# Calculated density of states near the Fermi level and distance to the site's neighbours of point defects in crystals that contain titanium

This table holds density of states near the Fermi level and distance to the site's neighbours for 12 point defects in crystals that contain titanium. The calculations used PBEsol as implemented in the unnamed plane-wave code.

| crystal | crystal structure | defect | DOS within 0.4 eV of the Fermi level (states/eV per atom) | mean distance to neighbours (Å) |
|---|---|---|---|---|
| ZrTi3Si8 | Amm2 | 4.17% Ge | 0.289 | 2.5324 |
| Ti3W3C5 | Cm | Hf-doped, cell of 33 atoms | 0.355 | 2.1855 |
| TiTaAl4 | Amm2 | Cd-doped, cell of 36 atoms | 0.432 | 2.8374 |
| Ti5Al2C3 | R-3m | 11.1% N | 0.346 | 2.0997 |
| TiB2 | P6/mmm | V-doped, cell of 24 atoms | 0.183 | 2.3386 |
| LiTi2O4 | Imm2 | H-doped, cell of 35 atoms | 0.259 | 2.0608 |
| ScTi3N4 | R-3m | 8.33% Nb | 0.351 | 2.1545 |
| TiTaSi4 | Amm2 | 5% Ge | 0.408 | 2.6144 |
| TiS | NiAs type | P-doped, cell of 36 atoms | 0.563 | 2.4529 |
| TiSe | NiAs type | Zr-doped, cell of 36 atoms | 0.602 | 2.6385 |
| Ti2CN | Pmmn | 25% Pb | 0.398 | 2.7165 |
| TiAl2 | I4_1/amd | Zr-doped, cell of 24 atoms | 0.445 | 2.8598 |

Of all crystals here, Zr-doped TiSe has the highest density of states near the Fermi level (0.602 states/eV per atom) and V-doped TiB2 the lowest density of states near the Fermi level (0.183 states/eV per atom). Where the density of states near the Fermi level is higher, the distance to the site's neighbours is usually larger too. The trend fails for P-doped TiS and Ti2CN with 25% Pb. P-doped TiS has the higher density of states near the Fermi level of the two, 0.563 states/eV per atom against 0.398 states/eV per atom. Still, its distance to the site's neighbours is smaller, at 2.4529 Å against 2.7165 Å.